UPET was used to calculate defect formation energy, maximum shift of a host atom and outward shift of the neighbours at the PET-OMat-S level for 6 point defects in crystals that contain nitrogen, and the table reports the values obtained.

```
crystal,crystal structure,defect,defect formation energy (eV),max. shift of a host atom (Å),mean outward shift of neighbours (Å)
TiNbCN,P4/mmm,"Ti-on-Nb antisite, cell of 32 atoms",-1.216,0.04,-0.034
Fe3N,P6_322,"N vacancy, cell of 23 atoms",0.489,0.06,-0.055
Ca2IN,R-3m,"I vacancy, cell of 27 atoms",2.709,0.09,0.042
YSc4N5,R-3m,"Sc vacancy (site 2 of 2), cell of 29 atoms",9.122,0.17,0.172
ScAl3Ga2N6,C2/m,"N vacancy (site 2 of 2), cell of 35 atoms",3.235,0.29,-0.017
Al4GaInN6,P3m1,"Al vacancy (site 3 of 4), cell of 35 atoms",8.716,0.34,0.296
```

Outward shift of the neighbours ranges from -0.055 Å for the N vacancy in Fe3N to 0.296 Å for the Al vacancy in Al4GaInN6. Crystals with a larger outward shift of the neighbours mostly have a higher defect formation energy as well. The Ti-on-Nb antisite in TiNbCN and the N vacancy in Fe3N deviate from this tendency. The Ti-on-Nb antisite in TiNbCN has the larger outward shift of the neighbours of the two (-0.034 Å against -0.055 Å), yet its defect formation energy is lower than that of the N vacancy in Fe3N (-1.216 eV against 0.489 eV).